# Calculated refractive index, static permittivity and minimum direct gap of crystals that contain sodium

We calculated refractive index, static permittivity and minimum direct gap for 8 crystals that contain sodium with PBE. VASP was used for all runs. The results are listed below.

<table>
<tr><th>crystal</th><th>structure</th><th>long-wavelength refractive index</th><th>static relative permittivity</th><th>minimum direct gap (eV)</th></tr>
<tr><td>Na3LiCl4</td><td>P-43m</td><td>1.47</td><td>4.1</td><td>5.0</td></tr>
<tr><td>NaH2N</td><td>Fddd</td><td>1.54</td><td>4.9</td><td>1.9</td></tr>
<tr><td>Na2SO4</td><td>Fddd</td><td>1.49</td><td>6.0</td><td>5.0</td></tr>
<tr><td>K2NaCl3</td><td>P-3m1</td><td>1.54</td><td>6.3</td><td>5.0</td></tr>
<tr><td>KNaF2</td><td>R-3m</td><td>1.39</td><td>6.5</td><td>5.9</td></tr>
<tr><td>Na4BrCl3</td><td>Pm-3m</td><td>1.60</td><td>7.2</td><td>4.7</td></tr>
<tr><td>Na2MgC2O6</td><td>R-3</td><td>1.57</td><td>7.7</td><td>4.5</td></tr>
<tr><td>Na2Te</td><td>antifluorite</td><td>2.08</td><td>7.8</td><td>2.0</td></tr>
</table>

The refractive index and the minimum direct gap tend to move in opposite directions in this table. The tendency does not hold for Na4BrCl3 and NaH2N. Here Na4BrCl3 has the higher refractive index, 1.60 against 1.54, but a larger minimum direct gap, 4.7 eV against 1.9 eV. KNaF2 has the largest minimum direct gap in the table, at 5.9 eV. NaH2N has the smallest, at 1.9 eV.